Calculated volume per atom and formation energy of crystals of space group P-3m1

Listed below are 9 crystals of space group P-3m1 together with their volume per atom and formation energy, as calculated in GPAW 26.7.0 at the PBEsol level. A note on the mass column. No calculation is needed for it. It comes from the chemical formula alone.

```
crystal	volume per atom (Å³)	formation energy (eV/atom)	mean atomic mass (u)
Sb4TeSe	28.5	-0.076	116
GaAuSe2	20.0	-0.131	106
NiCuSb2	17.8	-0.183	91
CoNiTe4	21.6	-0.265	105
Ti3BeGa2	14.4	-0.285	49
CuAg2Br3	21.3	-0.309	86
Cd5PbSe6	23.1	-0.484	104
Ru2SiGe	13.0	-0.488	76
ZrPb2O6	12.0	-1.705	67
```

For Sb4TeSe the formation energy is -0.076 eV/atom. No crystal in the table goes above that. For ZrPb2O6 it is -1.705 eV/atom, and none goes below. A rough rule holds in this set. A higher mean atomic mass tends to come with a higher formation energy. Treat it as a tendency only. Here is a case that breaks the rule. Cd5PbSe6 has a mean atomic mass of 104 u, Ti3BeGa2 one of 49 u. So the mean atomic mass is higher for Cd5PbSe6. Its formation energy is -0.484 eV/atom, though, and that is lower than -0.285 eV/atom for Ti3BeGa2.